Crystals that contain antimony: volume per atom, transverse speed of sound, elastic constant C13 and Poisson's ratio

Calculated values of volume per atom, transverse speed of sound, elastic constant C13 and Poisson's ratio are given for 21 crystals that contain antimony. All calculations were carried out in UPET 0.3.1 at the PET-OMat-S level.

<table>
<tr><th>crystal</th><th>structure</th><th>volume per atom (Å³)</th><th>transverse speed of sound (km/s)</th><th>C13 (GPa)</th><th>Poisson's ratio</th></tr>
<tr><td>AlGaInSb3</td><td>P6_3mc</td><td>32.25</td><td>2.16</td><td>20</td><td>0.2698</td></tr>
<tr><td>Ga5Sb4As</td><td>R3m</td><td>28.78</td><td>2.36</td><td>21</td><td>0.2382</td></tr>
<tr><td>GaIn4Sb3As2</td><td>R3m</td><td>32.67</td><td>1.93</td><td>23</td><td>0.2924</td></tr>
<tr><td>AlIn2Sb2P</td><td>P3m1</td><td>30.88</td><td>2.21</td><td>24</td><td>0.2794</td></tr>
<tr><td>AlInSbAs</td><td>P3m1</td><td>29.73</td><td>2.35</td><td>24</td><td>0.2735</td></tr>
<tr><td>Ga6Sb3As2P</td><td>P3m1</td><td>26.35</td><td>2.50</td><td>25</td><td>0.2456</td></tr>
<tr><td>Al3Ga2Sb3As2</td><td>R3m</td><td>27.53</td><td>2.65</td><td>26</td><td>0.2504</td></tr>
<tr><td>Al3SbAs2</td><td>P3m1</td><td>25.68</td><td>2.99</td><td>30</td><td>0.2583</td></tr>
<tr><td>AlIn2Sb3</td><td>I-4m2</td><td>34.28</td><td>2.01</td><td>31</td><td>0.2824</td></tr>
<tr><td>In6Sb5As</td><td>P-4m2</td><td>35.32</td><td>1.84</td><td>32</td><td>0.3031</td></tr>
<tr><td>Ga2SbAs</td><td>P-4m2</td><td>26.87</td><td>2.51</td><td>36</td><td>0.2366</td></tr>
<tr><td>AlSbAsN</td><td>P3m1</td><td>20.90</td><td>1.75</td><td>39</td><td>0.3958</td></tr>
<tr><td>GdYSb2</td><td>R-3m</td><td>30.39</td><td>2.12</td><td>42</td><td>0.2689</td></tr>
<tr><td>LaPdSb2</td><td>P4/nmm</td><td>26.00</td><td>1.78</td><td>47</td><td>0.3221</td></tr>
<tr><td>ZnFe2HgSb4</td><td>P-3m1</td><td>20.82</td><td>1.91</td><td>48</td><td>0.3197</td></tr>
<tr><td>CdCo2Sb2P6O24</td><td>R-3</td><td>13.00</td><td>3.38</td><td>58</td><td>0.2455</td></tr>
<tr><td>Pt4Bi7Sb</td><td>R3</td><td>26.20</td><td>1.35</td><td>60</td><td>0.3602</td></tr>
<tr><td>Al3SbPN</td><td>P3m1</td><td>19.40</td><td>2.66</td><td>61</td><td>0.3440</td></tr>
<tr><td>GdYPt2Sb2</td><td>R3m</td><td>24.44</td><td>2.16</td><td>65</td><td>0.2932</td></tr>
<tr><td>Mn2NiPdSb2</td><td>R3m</td><td>18.66</td><td>2.31</td><td>75</td><td>0.3277</td></tr>
<tr><td>Li2TaSbO6</td><td>R3</td><td>10.74</td><td>4.09</td><td>97</td><td>0.1970</td></tr>
</table>

Of all entries, AlSbAsN has the highest Poisson's ratio, at 0.3958, and Li2TaSbO6 the lowest, at 0.1970. In general, a higher Poisson's ratio goes with a lower transverse speed of sound in this table, although the relation does not hold for every pair. An exception to this tendency is Al3SbPN: its Poisson's ratio is higher than that of GdYSb2 (0.3440 against 0.2689), yet its transverse speed of sound is higher (2.66 km/s against 2.12 km/s). An additional exception is observed when Mn2NiPdSb2 is compared with GaIn4Sb3As2. The Poisson's ratio of Mn2NiPdSb2 is higher (0.3277 against 0.2924), whereas its transverse speed of sound (2.31 km/s) is higher than that of GaIn4Sb3As2 (1.93 km/s). Of the crystals listed, 6 contain gallium. Their mean Poisson's ratio is 0.2555, against 0.2981 for the remaining entries.

Calculations like these leave open whether all of the crystals can be made, and some of them exist only on paper.